## The Fermi velocity, density of states near the Fermi level, density and mean nearest-neighbour distance of crystals that contain silver

This table covers 11 crystals that contain silver. Its columns show the Fermi velocity, density of states near the Fermi level, density and mean nearest-neighbour distance. Each value is the result of a calculation with PBEsol, done in SIESTA 5.4.2.

\begin{tabular}{lrrrrr}
\hline
crystal & structure & mean Fermi velocity (×10⁵ m/s) & DOS within 0.2 eV of the Fermi level (states/eV per atom) & density (g/cm³) & mean nearest-neighbour distance (Å) \\
\hline
LiAg2Sn & Heusler & 12.196 & 0.228 & 7.99 & 2.845 \\
InAg & CsCl type & 11.974 & 0.379 & 9.09 & 2.979 \\
CuAg2 & I4/mmm & 10.836 & 0.277 & 10.26 & 2.685 \\
AlAg & Cmmm & 10.765 & 0.271 & 6.71 & 2.726 \\
LuAg2 & I4/mmm & 6.686 & 0.339 & 11.07 & 2.943 \\
Ni2AgSn & F-43m & 5.710 & 0.617 & 9.81 & 2.664 \\
YAg & CsCl type & 5.472 & 0.652 & 7.19 & 3.090 \\
HfAgS2 & R3m & 5.181 & 0.371 & 7.88 & 2.592 \\
ZrAlCuAg & P4mm & 4.465 & 0.631 & 7.46 & 2.668 \\
AgPd3 & Cmmm & 3.275 & 1.136 & 11.82 & 2.747 \\
CoAg & CsCl type & 3.205 & 1.156 & 10.02 & 2.619 \\
\hline
\end{tabular}

There is no obvious pattern between the density and the density of states near the Fermi level in these data. The density ranges from 6.71 g/cm³ for AlAg up to 11.82 g/cm³ for AgPd3.